### Density of states near the Fermi level and degree of spin polarisation near the Fermi level for a set of crystals of four elements

The data set covers 11 crystals of four elements. For each of them it gives the density of states near the Fermi level and degree of spin polarisation near the Fermi level, calculated with PBE+D3(BJ) using VASP.

```
crystal     structure  DOS within 0.2 eV of the Fermi level (states/eV per atom)  degree of spin polarisation (%)
Ni2PBr2Cl        Pmm2                                                       0.37                             0.47
NbReTe2Se2       P3m1                                                       0.79                             4.06
VSbN2Cl2          R3m                                                       0.40                            24.14
VPtSe2S2         P3m1                                                       0.48                            67.87
HfVSnTe6         P3m1                                                       0.59                            42.61
ScVAs3I3           Pm                                                       0.47                            67.45
VSbAs2Cl2        P3m1                                                       0.49                            27.18
VFeSe2S2        P-6m2                                                       0.51                            34.71
V2SbAsS6           Cm                                                       0.53                            99.55
VPt2Te2Se4      P-3m1                                                       0.50                            68.68
TiReSeS3         P3m1                                                       0.66                            46.49
```

The highest density of states near the Fermi level in the table belongs to NbReTe2Se2, at 0.79 states/eV per atom, and the lowest to Ni2PBr2Cl, at 0.37 states/eV per atom. In this table, density of states near the Fermi level and degree of spin polarisation near the Fermi level show no clear relation. A mean density of states near the Fermi level of 0.42 states/eV per atom is found for the 3 crystals that contain chlorine, and one of 0.57 states/eV per atom for all others.